**Maximum shift of a host atom and outward shift of the neighbours of point defects in crystals that contain barium from calculation**

The table below gives the maximum shift of a host atom and outward shift of the neighbours for 11 point defects in crystals that contain barium. All values were obtained from PET-OMat-S calculations carried out in UPET.

| crystal | crystal structure | defect | max. shift of a host atom (Å) | mean outward shift of neighbours (Å) |
|---|---|---|---|---|
| BaHfS3 | I4/mcm | S vacancy (6-fold site), cell of 29 atoms | 0.27 | 0.27 |
| Ba2SrTi3O9 | Amm2 | Ti vacancy (site 2 of 2), cell of 29 atoms | 0.40 | 0.20 |
| BaSr2Ti3O9 | P4/mmm | Ti vacancy (site 1 of 2), cell of 29 atoms | 0.20 | 0.11 |
| BaCoO3 | P6_3/mmc | Ba vacancy, cell of 29 atoms | 0.10 | 0.07 |
| Ba2LaTaCu2O8 | P4/mmm | Ba vacancy, cell of 27 atoms | 0.20 | 0.05 |
| BaPd2 | cubic Laves | Pd vacancy, cell of 23 atoms | 0.06 | 0.04 |
| Ba3Hf2SnO9 | P-3m1 | Sn-on-Hf antisite, cell of 30 atoms | 0.02 | 0.01 |
| Ba3Zn2Au2P4 | P-3m1 | Ba vacancy (next to 6 Au and 6 P), cell of 32 atoms | 0.07 | 0.00 |
| Ba3Sc2HfO9 | P-3m1 | Hf-on-Sc antisite, cell of 30 atoms | 0.03 | -0.02 |
| BaCl2 | Pnma | Cl vacancy (12-fold site), cell of 23 atoms | 0.26 | -0.07 |
| K2BaSi4 | Ima2 | K vacancy (10-fold site), cell of 27 atoms | 1.35 | -0.08 |

Among the crystals considered, the K vacancy in K2BaSi4 has the largest maximum shift of a host atom (1.35 Å), whereas the Sn-on-Hf antisite in Ba3Hf2SnO9 has the smallest maximum shift of a host atom (0.02 Å). We find no evident connection between the outward shift of the neighbours and the maximum shift of a host atom for this set of crystals.